This table contains calculated minimum optical phonon frequency, maximum zone-centre phonon frequency without LO shift and volume per atom for 8 crystals of space group P-3m1. Method: PET-OMat-S. Program: UPET 0.3.1.

```
crystal   min. optical phonon at Γ (cm⁻¹)  max. phonon at Γ, no LO shift (cm⁻¹)  volume per atom (Å³)
Li3LaBi2                            60.68                                   338                24.705
Y2SeO2                             131.85                                   443                17.503
Hf5VC4                             −31.62                                   636                14.542
GaAuS2                             −45.23                                   228                18.356
CoPt2Si6                            36.27                                   384                15.085
LiAgB2C2                           −70.86                                  1081                 8.879
Zr5VC4                             −34.01                                   626                15.033
NiIr2Si6                            67.52                                   357                14.902
```

The volume per atom is largest for Li3LaBi2 (24.705 Å³) and smallest for LiAgB2C2 (8.879 Å³). Crystals with a larger volume per atom tend to have a lower maximum zone-centre phonon frequency without LO shift.

The tendency does not hold in every case. Compare Y2SeO2 and NiIr2Si6: the former has the larger volume per atom (17.503 Å³ against 14.902 Å³), but its maximum zone-centre phonon frequency without LO shift is higher (443 cm⁻¹ against 357 cm⁻¹). Among the 3 crystals that contain carbon, the volume per atom averages 12.818 Å³. The other crystals average 18.110 Å³. Where a frequency in the table is negative, the mode is imaginary. This indicates that the structure, as given, is not stable.